The table lists 10 films with (100) faces together with their work function and density of states near the Fermi level. All values were calculated with r2SCAN in VASP. Before these calculations, each structure had been relaxed with PBEsol.

```
crystal         crystal structure                    film  work function (eV)  DOS within 0.2 eV of the Fermi level (states/eV per atom)
TiW(100)                     Cmmm                   9.4 Å               3.820                                                       1.33
Hf3Ge2(100)                P4/mbm                  14.2 Å               3.921                                                       0.67
SrCu2Sb2(100)              P4/nmm                   4.5 Å               3.944                                                       0.36
TiVSi2Ge2(100)                 C2                   8.3 Å               4.311                                                       0.59
TiNbO4(100)                  Cmmm                  13.2 Å               4.775                                                       0.45
LaNi2Ge2(100)              I4/mmm                   6.2 Å               3.838                                                       0.65
ZrCo2Si2(100)              I4/mmm                   5.6 Å               4.495                                                       0.97
NbMo2(100)                   Fmmm                   4.8 Å               3.869                                                       1.36
TiWO4(100)                   Pmma                   7.9 Å               4.681                                                       0.18
Y3Au2(100)                      –  8 Å, Au at the surface               3.464                                                       1.13
```

On the whole, a larger work function goes with a lower density of states near the Fermi level in this table. A few crystals may not follow this. ZrCo2Si2(100) and SrCu2Sb2(100) go against this tendency. ZrCo2Si2(100) has the larger work function of the two (4.495 eV and 3.944 eV), but its density of states near the Fermi level of 0.97 states/eV per atom is higher than that of SrCu2Sb2(100), which is 0.36 states/eV per atom. The same kind of exception appears for NbMo2(100) and Y3Au2(100). Although NbMo2(100) has the larger work function of the two (3.869 eV against 3.464 eV), its density of states near the Fermi level of 1.36 states/eV per atom is higher than that of Y3Au2(100), which is 1.13 states/eV per atom. NbMo2(100) has the highest density of states near the Fermi level in the table, 1.36 states/eV per atom. At the other end, TiWO4(100) has the lowest density of states near the Fermi level, 0.18 states/eV per atom.